Calculated longitudinal speed of sound, elastic constant C12 and Poisson's ratio of crystals of space group R-3m

The longitudinal speed of sound, elastic constant C12 and Poisson's ratio shown below were not measured but calculated, with LDA in GPAW, for 11 crystals of space group R-3m. One column needs no calculation at all: the mean atomic mass comes straight from the formula of each crystal.

```
crystal	longitudinal speed of sound (km/s)	C12 (GPa)	Poisson's ratio	mean atomic mass (u)
ScAlN2	10.449	135.47	0.219	24.99
ScInN2	7.362	124.50	0.266	46.95
GaCuO2	6.654	102.65	0.350	41.32
SrMgO2	6.629	93.05	0.278	35.98
KScO2	7.656	70.09	0.242	29.01
KLaO2	5.186	65.76	0.278	52.50
KYO2	6.352	62.52	0.249	40.00
Si3Ge	7.320	52.10	0.230	39.22
Si3Sn	6.169	50.53	0.251	50.74
KYS2	5.402	28.52	0.239	48.03
Ba2PI	3.388	18.28	0.276	108.13
```

Of all the crystals listed, ScAlN2 has the highest longitudinal speed of sound (10.449 km/s) and Ba2PI the lowest (3.388 km/s). The longitudinal speed of sound and the mean atomic mass generally move in opposite directions here: where the longitudinal speed of sound is higher, the mean atomic mass is usually lower. We should not expect the rule to hold for every pair. For ScInN2 and SrMgO2, the longitudinal speed of sound values are 7.362 km/s and 6.629 km/s, so ScInN2 has the higher one, but the mean atomic mass values are 46.95 u and 35.98 u, and the mean atomic mass of ScInN2 is higher.